Work function and surface energy of films with (010) faces

This table holds work function and surface energy for 12 films with (010) faces, all calculated in the unnamed code at the PBEsol level.

\begin{tabular}{lrrrr}
\hline
crystal & crystal structure & film & work function (eV) & surface energy (J/m²) \\
\hline
HfTiNbN3(010) & Imm2 & 8.7 Å & 2.70 & 1.60 \\
HfTaNbC3(010) & Imm2 & 6.7 Å & 3.38 & 1.76 \\
Al3Cu(010) & C2/m & 9.8 Å & 4.17 & 1.12 \\
AlInBi2(010) & Amm2 & 12.1 Å & 4.21 & 0.38 \\
GaIn2AsN2(010) & Imm2 & 7.5 Å & 4.23 & 0.87 \\
Ni2SiGe(010) & Pmc2\_1 & 16.9 Å & 4.47 & 2.25 \\
CrW2MoN4(010) & Cm & 5.7 Å & 4.55 & 2.30 \\
Nb2AsP(010) & Imm2 & 15.3 Å & 4.58 & 2.76 \\
TiPdSi2(010) & Pmc2\_1 & 9.5 Å & 4.71 & 1.55 \\
Al2Ru(010) & Fddd & 6.0 Å & 4.79 & 2.60 \\
Si2Ge3Pb(010) & Imm2 & 6.1 Å & 4.80 & 0.98 \\
PtSi(010) & Pnma & 5.4 Å & 4.87 & 1.70 \\
\hline
\end{tabular}

Of all entries, Nb2AsP(010) shows the highest surface energy (2.76 J/m²) and AlInBi2(010) the lowest (0.38 J/m²). Within these crystals, work function says little about surface energy. With work function of 4.71 eV and 4.79 eV, TiPdSi2(010) and Al2Ru(010) are near twins in that respect. In surface energy they differ: 1.55 J/m² and 2.60 J/m².